## The substitution energy, gap between filled and empty levels and change in volume per atom of arsenic-doped crystals that contain nitrogen

The table below lists the substitution energy, gap between filled and empty levels and change in volume per atom of 12 arsenic-doped crystals that contain nitrogen, all calculated with PBEsol in the unnamed plane-wave code.

| crystal | crystal structure | defect | substitution energy (eV) | gap between filled and empty levels (eV) | change in volume (%) |
|---|---|---|---|---|---|
| MgCN2 | R-3m | As-doped, cell of 64 atoms | 4.382 | 2.927 | 3.426 |
| ZnCN2 | I-42d | As-doped, cell of 32 atoms | 2.396 | 2.647 | 5.060 |
| MgGeN2 | Pna2_1 | As-doped, cell of 32 atoms | 2.727 | 1.867 | 4.987 |
| ZnAlNO | Pca2_1 | As-doped, cell of 32 atoms | 3.721 | 1.408 | 5.021 |
| ZnGaNO | Pca2_1 | As-doped, cell of 32 atoms | 2.345 | 0.864 | 4.570 |
| GaN | wurtzite | As-doped, cell of 36 atoms | 3.970 | 0.817 | 1.563 |
| Ba3ZnN2O | P4/mmm | As-doped, cell of 28 atoms | 0.058 | 0.640 | 4.736 |
| CN | Pnnm | As-doped, cell of 32 atoms | 7.122 | 0.412 | 8.239 |
| Mg3BN3 | P6_3/mmc | As-doped, cell of 56 atoms | 3.094 | 0.164 | 3.849 |
| Al2GaIn3N6 | Cm | As-doped, cell of 48 atoms | 3.280 | 0.056 | 2.981 |
| NiCN2 | Cmcm | As-doped, cell of 32 atoms | 2.623 | 0.000 | 5.163 |
| YN | rock salt | As-doped, cell of 54 atoms | 3.166 | 0.000 | 2.258 |

The substitution energy ranges from 0.058 eV for As-doped Ba3ZnN2O to 7.122 eV for As-doped CN. No clear relation between the substitution energy and the change in volume per atom is apparent in this table. Taking the 4 crystals that contain zinc as one group, their mean substitution energy comes to 2.130 eV, against 3.796 eV for all other crystals in the table. Only neutral defects are treated, and their energies are taken relative to the pure elements with which atoms are exchanged.